Calculated lattice parameter b and minimum direct gap for crystals of space group P-1 that contain fluorine

The lattice parameter b and minimum direct gap of 8 crystals of space group P-1 that contain fluorine, calculated at the HSE06+D3 level with VASP 6.6.1, are listed in the table. Whether all of these crystals can be synthesised is not established by calculations of this kind, and some are known only in theory.

| crystal | b (Å) | minimum direct gap (eV) |
|---|---|---|
| H2SeC10O2F4 | 8.55 | 4.1 |
| PTeH2C8F3 | 6.28 | 1.8 |
| AsH2C8SF3 | 6.22 | 2.2 |
| H2C8SNF3 | 6.10 | 3.2 |
| TeH2C10O2F4 | 9.23 | 3.7 |
| SnH22C16Br6N2F2 | 8.18 | 3.4 |
| PH2SeC8F3 | 6.21 | 2.3 |
| H2C10SO2F4 | 8.25 | 4.3 |

In most cases, the lattice parameter b is larger where the minimum direct gap is larger. One counterexample is found in H2C8SNF3, whose minimum direct gap is larger than that of PTeH2C8F3 (3.2 eV against 1.8 eV) while its lattice parameter b is smaller (6.10 Å against 6.28 Å).

A further exception was found for H2C10SO2F4 and TeH2C10O2F4. The larger minimum direct gap was obtained for H2C10SO2F4 (4.3 eV against 3.7 eV), yet its lattice parameter b (8.25 Å) is smaller than that of TeH2C10O2F4 (9.23 Å). When the crystals are divided according to whether they contain oxygen, mean minimum direct gaps of 4.0 eV (for the 3 that do) and 2.6 eV (for the others) are obtained.